# Computed band gap on the k-point mesh and maximum atomic spin moment of crystals that contain oxygen

For 9 crystals that contain oxygen, I calculated the band gap on the k-point mesh and maximum atomic spin moment with r2SCAN in VASP, and the results are in the table below. Relaxation of the structures was done earlier, with PBE+U. Gaps under 0.1 eV are given as zero. The mean atomic mass in the table is not a calculated result. It follows directly from the formula.

```
crystal              gap on the k-point mesh (eV)  max. spin moment of an atom (μB)  mean atomic mass (u)
Li4TiFe3O8 (C2/m)                            0.00                               4.0                    23
Sr2VCrO5 (Ima2)                              0.00                               2.9                    40
TlFe5O8 (C2/m)                               0.00                               3.9                    44
LiMnCuO2 (Pnma)                              0.00                               4.0                    31
CsBaCoO3 (Cmce)                              0.19                               1.7                    63
KTa2MnO7 (Pmc2_1)                            0.45                               3.9                    52
LuSc2Mn3O9 (P6_3cm)                          0.95                               3.7                    38
CaLuCrO4 (Cmcm)                              2.43                               2.7                    47
NaVCdO4 (Cmcm)                               3.32                               0.0                    36
```

On average, the maximum atomic spin moment is 3.9 μB for the 3 crystals that contain manganese and 2.5 μB for the others. Crystals with a larger band gap on the k-point mesh mostly have a smaller maximum atomic spin moment, though not in every case. Against this, KTa2MnO7 has a larger band gap on the k-point mesh than Sr2VCrO5 (0.45 eV against 0.00 eV), while its maximum atomic spin moment is larger: 3.9 μB against 2.9 μB.